### Crystals of space group P-3m1 that contain nitrogen, with calculated lattice parameters a

The lattice parameters a listed here for 14 crystals of space group P-3m1 that contain nitrogen are calculated values. We obtained them with r2SCAN in the unnamed code. The column with the mean atomic mass was not calculated. It is simply worked out from the chemical formula.

| crystal | mean atomic mass (u) | a (Å) |
|---|---|---|
| Nb4Ru2CN | 75.0 | 3.066 |
| HfMo3N4 | 65.3 | 2.899 |
| Hf2SiN4 | 63.0 | 3.523 |
| ZrMo3N4 | 54.4 | 2.901 |
| Zr2RuN3 | 54.3 | 3.279 |
| HfV2N3 | 53.7 | 3.049 |
| Zr3Mo3C2N4 | 53.5 | 3.094 |
| GaInN2 | 53.1 | 3.587 |
| TiMo3N4 | 49.0 | 2.850 |
| Nb2N3 | 45.6 | 3.026 |
| InAlN2 | 42.5 | 3.567 |
| Ti4Al2CN | 33.9 | 3.019 |
| Ti3CN2 | 30.6 | 3.016 |
| Ti3C2N | 30.3 | 3.036 |

The largest lattice parameter a here is that of GaInN2, 3.587 Å, and the smallest is that of TiMo3N4, 2.850 Å. The lattice parameter a and the mean atomic mass do not follow each other in any clear way here. HfV2N3 and Ti3C2N have nearly the same lattice parameter a (3.049 Å and 3.036 Å) but clearly different mean atomic masses: 53.7 u and 30.3 u.